## Screening results: density and volume per atom for crystals of space group Cm that contain phosphorus

This table brings together the density and volume per atom of 12 crystals of space group Cm that contain phosphorus. The numbers come from calculations with PBE in VASP 6.6.1. The column with the mean atomic mass needs no calculation, since it follows from the chemical formula.

| crystal | mean atomic mass (u) | density (g/cm³) | volume per atom (Å³) |
|---|---|---|---|
| In3P2 | 81.3 | 5.201 | 26.0 |
| InP | 72.9 | 4.575 | 26.5 |
| GaIn3P4 | 67.3 | 4.473 | 25.0 |
| Ga3As2P | 65.0 | 4.748 | 22.7 |
| Ga5As2P3 | 59.1 | 4.464 | 22.0 |
| Ga3InP4 | 56.0 | 4.191 | 22.2 |
| Ga4AsP3 | 55.8 | 4.303 | 21.6 |
| Al3TlP4 | 51.2 | 3.777 | 22.5 |
| GaP | 50.3 | 4.009 | 20.9 |
| Ga2PN | 46.1 | 4.833 | 15.8 |
| AlGa2InB4P8 | 35.8 | 3.559 | 16.7 |
| SiP5 | 30.5 | 3.019 | 16.8 |

As a rule, though not without exceptions, a crystal with a larger volume per atom in this table also has a higher mean atomic mass. Compare Al3TlP4 with Ga5As2P3: the volume per atom is larger for Al3TlP4 (22.5 Å³ against 22.0 Å³), while the mean atomic mass is lower (51.2 u against 59.1 u). The largest volume per atom belongs to InP and the smallest volume per atom to Ga2PN, with 26.5 Å³ and 15.8 Å³ respectively.